The table lists the elastic constant C11, minimum optical phonon frequency and Young's modulus of 10 crystals that contain nickel, which we calculate with PET-OMat-S in UPET 0.3.1.

\begin{tabular}{lrrr}
\hline
crystal & C11 (GPa) & min. optical phonon at Γ (cm⁻¹) & Young's modulus (GPa) \\
\hline
ZrCoNiSi2 (I-4m2) & 244.70 & 159.5 & 205 \\
Co2Ni3Ru3 (P-4m2) & 285.12 & 126.9 & 262 \\
AlNiAg (I4mm) & 148.18 & 125.7 & 113 \\
MnFe2Ni9 (P4/mmm) & 241.74 & 113.1 & 237 \\
NiWF6 (R-3) & 44.07 & 100.9 & 48 \\
Al2NiAgRu (I4mm) & 222.86 & 98.9 & 177 \\
Mn2Co3Ni2 (I4mm) & 257.75 & 98.7 & 215 \\
Ta6ZnNi (Pm-3) & 359.31 & 76.1 & 212 \\
MnFe4Co2Ni3 (P4mm) & 282.87 & 64.1 & 195 \\
LaNi2PbS6 (Fm-3m) & 122.40 & -148.8 & 34 \\
\hline
\end{tabular}

Crystals with a higher Young's modulus mostly have a higher elastic constant C11 as well. An exception is MnFe2Ni9, whose Young's modulus of 237 GPa is higher than that of MnFe4Co2Ni3 (195 GPa), while its elastic constant C11, 241.74 GPa, is lower than that of MnFe4Co2Ni3, 282.87 GPa. The elastic constant C11 reaches its maximum for Ta6ZnNi (359.31 GPa) and its minimum for NiWF6 (44.07 GPa). We report imaginary phonon frequencies as negative values in the table. Any such value means that the structure is not stable in this form.